This table contains 11 crystals of space group P3m1 that contain sulfur together with their effective electron mass and minimum direct gap. None of the values were taken from elsewhere, since I calculated all of them with PBEsol in SIESTA 5.4.2.

| crystal | electron mass (mₑ) | minimum direct gap (eV) |
|---|---|---|
| Zn6TeSe4S | 0.095 | 0.357 |
| GePb2Te2S | 0.130 | 0.499 |
| Mg3HgTe2S2 | 0.145 | 0.621 |
| Cd5HgSeS5 | 0.087 | 0.625 |
| HgPb2S3 | 0.160 | 0.661 |
| Cd6SeS5 | 0.109 | 0.825 |
| CdSnTeS | 0.385 | 0.968 |
| Mg6TeSe4S | 0.195 | 1.398 |
| Zn3CdS4 | 0.167 | 1.566 |
| MgZn5S6 | 0.179 | 2.353 |
| ZnS | 0.175 | 2.400 |

The minimum direct gap ranges from 0.357 eV for Zn6TeSe4S to 2.400 eV for ZnS. There is a rough trend in the table. The crystals with a larger minimum direct gap usually also have a larger effective electron mass. An example that breaks the pattern is ZnS compared with CdSnTeS. Its minimum direct gap (2.400 eV) is larger than that of CdSnTeS (0.968 eV), and still its effective electron mass (0.175 mₑ) is smaller than the 0.385 mₑ of CdSnTeS.

Whether all of these crystals can be made is not something calculations of this kind can show, and some are known only on paper.